Values of volume per atom and band gap in a set of crystals that contain cadmium

For 13 crystals that contain cadmium, the volume per atom and band gap were calculated with PBE using Quantum ESPRESSO 7.5, and the results are collected below.

```
crystal      structure  volume per atom (Å³)  band gap (eV)
Mg2Cd2AgAu       P-6m2                19.996           0.00
MgZn3Cd2O6        P31m                13.731           0.69
Cd8TeSe7          P3m1                30.517           0.46
CdPbTe2         Pmn2_1                34.816           0.52
CdHg5Se6            Pm                30.603           0.00
CdNi2Pb          P-6m2                18.294           0.00
MnCd3O4         P4/mmm                13.092           0.00
CdHg2Te2Se       I-4m2                34.689           0.00
MgCd2GeO4         Amm2                14.366           0.28
ZrCd3       Cu3Au type                21.611           0.00
CdNiO2           Fd-3m                11.373           0.00
Cd5Te2Se2S         R3m                31.611           0.00
Cd2BiAsSe6        P31m                27.130           0.00
```

Knowing the band gap of a crystal here says little about its volume per atom. CdNiO2 sits at the bottom of the volume per atom range with 11.373 Å³, and CdPbTe2 at the top with 34.816 Å³. Averaged over the 4 crystals that contain oxygen, the volume per atom is 13.140 Å³, against 27.696 Å³ for the rest.

As is usual for PBE, the calculated band gaps are likely smaller than measured ones.